We calculated densities of states near the Fermi level for 9 crystals of space group I4/mmm with WC in FLEUR, and the results are collected in the table below. The crystal structures had been relaxed beforehand with r2SCAN. Unlike the other columns, mean atomic mass follows from the chemical formula alone.

```
crystal,DOS within 0.2 eV of the Fermi level (states/eV per atom),mean atomic mass (u)
CoNi2Si6,0.15,38
Pb4Bi2O,0.25,180
BaAl4,0.29,49
Cd4Bi2O,0.34,126
In4Ag3,0.35,112
CaFe2As2,0.48,60
LuPd2Si2,0.50,89
LuPt2Si2,0.57,124
LuNi2Si2,0.61,70
```

We could not find any clear link between density of states near the Fermi level and mean atomic mass in these results.